**How crystals with the cubic perovskite structure that contain bromine compare: lattice parameter a and formation energy**

Below are calculated lattice parameter a and formation energy for 8 crystals with the cubic perovskite structure that contain bromine. The calculations used PBE and ran in GPAW.

```
crystal  a (Å)  formation energy (eV/atom)
RbHgBr3   5.65                       -1.06
RbGeBr3   5.56                       -1.17
CsTlBr3   5.87                       -1.21
RbSnBr3   5.88                       -1.28
KPbBr3    5.97                       -1.29
CsSnBr3   5.88                       -1.34
RbPbBr3   5.97                       -1.34
CsPbBr3   6.01                       -1.40
```

Sort the crystals by lattice parameter a, and the formation energy mostly falls as you go. The tendency does not hold for KPbBr3 and CsSnBr3. With 5.97 Å against 5.88 Å, KPbBr3 has the larger lattice parameter a, but with -1.29 eV/atom against -1.34 eV/atom, its formation energy is higher.